For 8 point defects in crystals that contain silicon, we calculated the gap between filled and empty levels and defect formation energy using PBE as implemented in VASP 6.6.1, and the results are collected here.

| crystal | crystal structure | defect | gap between filled and empty levels (eV) | defect formation energy (eV) |
|---|---|---|---|---|
| ZrHfSi2O8 | Pm | O interstitial, cell of 25 atoms | 3.9 | 1.5 |
| MgZnSi2N4 | Pc | N vacancy (site 4 of 4), cell of 31 atoms | 0.4 | 5.1 |
| SiGe | wurtzite | Ge vacancy, cell of 47 atoms | 0.0 | 3.4 |
| Si5PbC6 | P3m1 | C vacancy (site 5 of 6), cell of 35 atoms | 0.0 | 4.3 |
| SiGe7 | Pmm2 | Ge vacancy (site 5 of 5), cell of 31 atoms | 0.0 | 3.1 |
| Si5Ge7 | Cm | Ge interstitial, cell of 37 atoms | 0.0 | 3.7 |
| SiGe3 | R-3m | Ge vacancy (site 3 of 3), cell of 31 atoms | 0.0 | 2.2 |
| Si13Ge3 | Pm | Si vacancy (site 10 of 13), cell of 31 atoms | 0.0 | 3.2 |

In this table, the gap between filled and empty levels and the defect formation energy show no clear relation. The defect formation energy is highest for the N vacancy in MgZnSi2N4 (5.1 eV) and lowest for the O interstitial in ZrHfSi2O8 (1.5 eV).

All defects are treated as neutral, with energies given for exchange of atoms with the pure elements.